Net spin moment per atom and density across a set of crystals that contain manganese

The following table summarises calculated net spin moment per atom and density for 10 crystals that contain manganese, obtained with PBEsol in VASP. Unlike the other columns, the mean atomic mass does not come from the calculations. It is fixed by the formula of each crystal.

| crystal | structure | mean atomic mass (u) | net moment per atom (μB) | density (g/cm³) |
|---|---|---|---|---|
| Mn2AlB2 | Cmmm | 31.70 | 0.1 | 6.0 |
| MnFe2Ni2Pt3 | Pmm2 | 108.66 | 1.5 | 14.1 |
| Mn3BeSe4 | P-43m | 61.21 | 1.9 | 4.5 |
| SrMnF6 | R-3m | 32.07 | 0.4 | 4.3 |
| MgMn4Cd3O8 | P3m1 | 44.33 | 1.2 | 5.3 |
| MnCo4Ni2Pt | I4/mmm | 75.39 | 1.4 | 11.1 |
| CsKMnH6 | F-43m | 25.89 | 0.3 | 2.5 |
| Mn2GaTlNi4 | R-3m | 77.34 | 1.0 | 10.1 |
| SrMn2O3 | Cmmm | 40.92 | 1.1 | 5.2 |
| Mn2Co4PbSb | P4/mmm | 84.32 | 1.4 | 10.5 |

The density ranges from 2.5 g/cm³ for CsKMnH6 to 14.1 g/cm³ for MnFe2Ni2Pt3. In these crystals, a higher mean atomic mass generally goes along with a higher density. Comparing Mn3BeSe4 with Mn2AlB2 shows a departure from the tendency: Mn3BeSe4 has the higher mean atomic mass (61.21 u versus 31.70 u) but the lower density (4.5 g/cm³ versus 6.0 g/cm³). The heavier atoms of Mn3BeSe4 would by themselves make it denser than Mn2AlB2. They are, however, spread over more room (22.6 Å³ per atom against 8.8 Å³), and this more than compensates, so that Mn3BeSe4 ends up with the lower density. Averaged over the 3 crystals that contain nickel, the density is 11.8 g/cm³, compared with 5.5 g/cm³ for the others.